Shown below are 16 point defects in crystals that contain zinc with their distance to the site's neighbours and change in volume per atom. All values were calculated with MACE-MPA-0 using MACE.

| crystal | crystal structure | defect | mean distance to neighbours (Å) | change in volume (%) |
|---|---|---|---|---|
| ZnAlInSe4 | I-4 | N-doped, cell of 35 atoms | 1.9662 | -2.131 |
| Zn2GeSnO6 | R3 | Sb-doped, cell of 40 atoms | 2.0143 | 2.403 |
| ZnSnP2 | I-42d | W-doped, cell of 32 atoms | 2.3378 | -1.678 |
| Zn3N2 | Ia-3 | P-doped, cell of 40 atoms | 2.3679 | 2.872 |
| ZnSiAsP | Cc | Ga-doped, cell of 32 atoms | 2.4054 | 0.889 |
| Zn2CdHgS4 | R3m | 25% P | 2.4121 | -0.092 |
| Zn2SeS | Pmn2_1 | 25% As | 2.4163 | 2.566 |
| ZnS | P6_3mc | Hf-doped, cell of 32 atoms | 2.4244 | 0.886 |
| Zn4SeS3 | P-43m | Mg-doped, cell of 32 atoms | 2.4730 | 0.882 |
| ZnGa2S4 | I-4 | Cl-doped, cell of 35 atoms | 2.5774 | 0.611 |
| Zn6TeSeS4 | P3m1 | Au-doped, cell of 36 atoms | 2.6204 | 0.885 |
| Zn2Cu5 | R-3m | 12.5% Mn | 2.6277 | 0.057 |
| Zn2CdSe3 | P3m1 | Te-doped, cell of 24 atoms | 2.6430 | 1.990 |
| Zn2Cd5S7 | R3m | 14.3% As | 2.6765 | 1.464 |
| ZnCdHgTe3 | P3m1 | Ga-doped, cell of 24 atoms | 2.7296 | -0.854 |
| TiZn3 | Cu3Au type | 25% Zr | 2.8519 | 3.007 |

Of the crystals in the table, TiZn3 with 25% Zr has the largest distance to the site's neighbours at 2.8519 Å, and N-doped ZnAlInSe4 has the smallest, at 1.9662 Å. The change in volume per atom does not follow the distance to the site's neighbours in any clear way for these crystals.